# Films with (11-20) faces: surface energy, net spin moment per atom and density of states near the Fermi level

The table below lists the surface energy, net spin moment per atom and density of states near the Fermi level of 9 films with (11-20) faces, all calculated with PBE in Quantum ESPRESSO 7.5.

```
crystal         crystal structure   film  surface energy (J/m²)  net moment per atom (μB)  DOS within 0.2 eV of the Fermi level (states/eV per atom)
MgFeB4(11-20)              P6/mmm  6.0 Å                  1.840                     0.120                                                        0.3
Ni3Ir(11-20)                 R-3m  6.5 Å                  2.271                     0.571                                                        1.9
CoAg(11-20)               WC type  4.1 Å                  1.129                     0.938                                                        1.0
CoPt(11-20)                  R-3m  5.4 Å                  1.965                     1.182                                                        1.3
MnCoGe(11-20)            P6_3/mmc  4.1 Å                  1.506                     1.462                                                        0.8
Co2Rh(11-20)            CdI2 type  3.9 Å                  2.271                     1.557                                                        1.5
FePd(11-20)               WC type  8.2 Å                  1.544                     1.696                                                        0.8
FeNi(11-20)               WC type  8.8 Å                  2.202                     1.753                                                        1.0
MnCrTe2(11-20)                R3m  6.6 Å                  0.325                     2.083                                                        0.5
```

In this table there is no clear relation between surface energy and net spin moment per atom. The net spin moment per atom is largest for MnCrTe2(11-20) (2.083 μB) and smallest for MgFeB4(11-20) (0.120 μB).